## Point defects in crystals that contain arsenic: outward shift of the neighbours and maximum shift of a host atom

Recorded below are the outward shift of the neighbours and maximum shift of a host atom of 16 point defects in crystals that contain arsenic. Every value was calculated with SevenNet-l3i5 using SevenNet.

| crystal | crystal structure | defect | mean outward shift of neighbours (Å) | max. shift of a host atom (Å) |
|---|---|---|---|---|
| AlGa2As3 | Cmc2_1 | Ga-on-Al antisite, cell of 24 atoms | 0.01 | 0.01 |
| Ga4InAs5 | R3m | As vacancy (site 2 of 5), cell of 29 atoms | 0.03 | 0.05 |
| Ga6As5P | P3m1 | As vacancy (site 2 of 5), cell of 35 atoms | -0.04 | 0.06 |
| SrNi2As2 | I4/mmm | Ni vacancy, +1.2% biaxial strain in the (001) plane, cell of 24 atoms | -0.07 | 0.08 |
| Hf2AsP | P6_3/mmc | As-on-P antisite, cell of 32 atoms | 0.08 | 0.08 |
| CeGaNi2As | I4mm | Ce vacancy, cell of 24 atoms | 0.01 | 0.08 |
| Al3InAs3P | Amm2 | As-on-In antisite, cell of 32 atoms | -0.10 | 0.10 |
| In2AsP | P-4m2 | In-on-As antisite, cell of 32 atoms | 0.11 | 0.12 |
| MoAs | P6_3/mmc | Mo vacancy (site 2 of 2), cell of 31 atoms | -0.13 | 0.13 |
| TaNb3AsP3 | Pmm2 | Nb vacancy (next to 4 As and 2 P), cell of 31 atoms | -0.09 | 0.13 |
| MgZn2As2P4 | P-42m | As-on-Mg antisite, cell of 36 atoms | -0.07 | 0.16 |
| AlIn4AsP4 | R3m | Al-on-In antisite (site 3 of 4), cell of 30 atoms | -0.15 | 0.18 |
| Ga2In2SbAs3 | R3m | In vacancy (site 2 of 2), cell of 31 atoms | -0.32 | 0.33 |
| Al2Ga2SbAs2P | Fmm2 | Ga vacancy, cell of 31 atoms | -0.24 | 0.43 |
| AlIn4As5 | R3m | As vacancy (site 1 of 5), cell of 29 atoms | -0.43 | 1.10 |
| Al2Ga3Sb3As2 | Imm2 | As vacancy, cell of 29 atoms | -0.49 | 1.37 |

No crystal in the table exceeds the In-on-As antisite in In2AsP in outward shift of the neighbours (0.11 Å), and none falls below the As vacancy in Al2Ga3Sb3As2 (-0.49 Å). The outward shift of the neighbours and the maximum shift of a host atom broadly run against each other: crystals whose outward shift of the neighbours is larger mostly have a smaller maximum shift of a host atom.

The In-on-As antisite in In2AsP and the As vacancy in Ga6As5P do not fit the pattern. With 0.11 Å, the In-on-As antisite in In2AsP has a larger outward shift of the neighbours than the As vacancy in Ga6As5P with -0.04 Å, yet the maximum shift of a host atom of the In-on-As antisite in In2AsP (0.12 Å) is larger than that of the As vacancy in Ga6As5P (0.06 Å). The As-on-P antisite in Hf2AsP and the Ga-on-Al antisite in AlGa2As3 likewise depart from the tendency. With 0.08 Å against 0.01 Å, the As-on-P antisite in Hf2AsP has the larger outward shift of the neighbours, but its maximum shift of a host atom (0.08 Å) is larger than that of the Ga-on-Al antisite in AlGa2As3 (0.01 Å). A mean outward shift of the neighbours of -0.35 Å is found for the 3 crystals that contain antimony, and of -0.06 Å for the rest.